# Calculated volume per atom and minimum optical phonon frequency of crystals of four elements

The table below lists the volume per atom and minimum optical phonon frequency of 8 crystals of four elements, calculated at the PET-MAD-S 1.6 level with UPET. The column of mean atomic masses is derived from the formulas and is not a result of the calculations.

| crystal | volume per atom (Å³) | min. optical phonon at Γ (cm⁻¹) | mean atomic mass (u) |
|---|---|---|---|
| SrTi2PbS6 (P4/mmm) | 21.705 | -116 | 58.3 |
| ScPb2PTe6 (Fm-3m) | 32.341 | -91 | 125.6 |
| K4TaInCl12 (R-3m) | 28.880 | -56 | 48.8 |
| Hg2SnTeSe2 (Imm2) | 26.654 | 24 | 134.2 |
| Si3Ge2PbC2 (Cm) | 18.472 | 36 | 57.6 |
| MgAlSe2I (P2/m) | 27.695 | 48 | 67.2 |
| AlAg2Ir2As (P4mm) | 16.960 | 52 | 117.0 |
| YAl2GaN4 (P3m1) | 12.436 | 64 | 33.6 |

Of all entries, YAl2GaN4 shows the highest minimum optical phonon frequency, 64 cm⁻¹, and SrTi2PbS6 the lowest, -116 cm⁻¹. The minimum optical phonon frequency tends to decrease as the volume per atom increases, so that crystals whose volume per atom is larger mostly show a lower minimum optical phonon frequency. Not all pairs follow the trend. For K4TaInCl12, the volume per atom is larger than for SrTi2PbS6 (28.880 Å³ against 21.705 Å³), while the minimum optical phonon frequency of K4TaInCl12 (-56 cm⁻¹) is higher than that of SrTi2PbS6 (-116 cm⁻¹). A mean minimum optical phonon frequency of 55 cm⁻¹ is found for the 3 crystals that contain aluminium, against -41 cm⁻¹ for the remaining crystals. Negative entries among the phonon frequencies in this table stand for imaginary modes, and their presence means that the corresponding structure is unstable in this form.